Density, mean nearest-neighbour distance and formation energy for crystals that contain selenium

Listed: density, mean nearest-neighbour distance and formation energy of 11 crystals that contain selenium. All values were calculated with SevenNet-0 in SevenNet 0.13.0.

| crystal | structure | density (g/cm³) | mean nearest-neighbour distance (Å) | formation energy (eV/atom) |
|---|---|---|---|---|
| Al3GaSe6 | Cm | 4.53 | 2.462 | -0.724 |
| LaAlSe3 | R3c | 4.21 | 2.464 | -1.287 |
| MgZn3Se4 | P3m1 | 4.55 | 2.497 | -0.846 |
| MgCdSeS | P3m1 | 3.89 | 2.559 | -0.984 |
| MgCd3Se2S2 | Amm2 | 4.44 | 2.563 | -0.804 |
| AlInSe3 | R-3 | 5.26 | 2.579 | -0.607 |
| MgZnCd2Se4 | R3m | 4.75 | 2.581 | -0.795 |
| Cd2SeS | P6_3mc | 4.96 | 2.603 | -0.629 |
| Sn3TeSeS | P3m1 | 5.67 | 2.889 | -0.393 |
| GeSn2Te2Se | P3m1 | 5.90 | 2.927 | -0.281 |
| Ge2Sn4Te5Se | P3m1 | 6.01 | 2.970 | -0.263 |

The mean nearest-neighbour distance ranges from 2.462 Å for Al3GaSe6 to 2.970 Å for Ge2Sn4Te5Se. Where the density is higher, the mean nearest-neighbour distance is mostly larger too. Al3GaSe6 and MgCdSeS run against this. Al3GaSe6 has the higher density (4.53 g/cm³ against 3.89 g/cm³), but its mean nearest-neighbour distance, 2.462 Å, is smaller than the 2.559 Å of MgCdSeS. An exception is also observed between MgZn3Se4 and MgCd3Se2S2. With density values of 4.55 g/cm³ and 4.44 g/cm³, the higher density belongs to MgZn3Se4. However, the mean nearest-neighbour distance of MgZn3Se4 (2.497 Å) is smaller than that of MgCd3Se2S2 (2.563 Å).